# The minimum direct gap and formation energy of crystals that contain antimony

This table collects 13 crystals that contain antimony together with their minimum direct gap and formation energy. The values come from calculations with PBE+D3(BJ), run in GPAW.

```
crystal             minimum direct gap (eV)  formation energy (eV/atom)
SbPF10 (P-1)                          4.181                       −2.31
NaNbSb2O6 (P4mm)                      1.301                       −1.70
ZrSb2H2O6 (P-3m1)                     3.251                       −1.39
GeSb2O5 (Imm2)                        1.010                       −0.91
InSbI6 (R3)                           1.659                       −0.76
SbAsI6 (R3)                           1.899                       −0.61
BiSbS3 (Pnma)                         1.126                       −0.45
Bi3SbS6 (R-3m)                        0.359                       −0.45
Cu2BiSbS4 (P2_1/m)                    0.871                       −0.35
BiSbTe2S (Cm)                         0.256                       −0.23
BiSb3Te2Se4 (Pm)                      0.256                       −0.22
BiSbTe2Se (Pm)                        0.209                       −0.21
Bi2Sb2Te5S (Pm)                       0.358                       −0.19
```

The minimum direct gap runs from 0.209 eV for BiSbTe2Se up to 4.181 eV for SbPF10. Crystals with a higher formation energy mostly have a smaller minimum direct gap.

The trend is not followed by SbAsI6 and NaNbSb2O6. The formation energy of SbAsI6 is higher (−0.61 eV/atom, against −1.70 eV/atom for NaNbSb2O6), while the minimum direct gap of SbAsI6, at 1.899 eV, is larger than the 1.301 eV of NaNbSb2O6. We can split the table into two groups: 7 crystals that contain bismuth, with a mean minimum direct gap of 0.491 eV, and the rest, with a mean of 2.217 eV.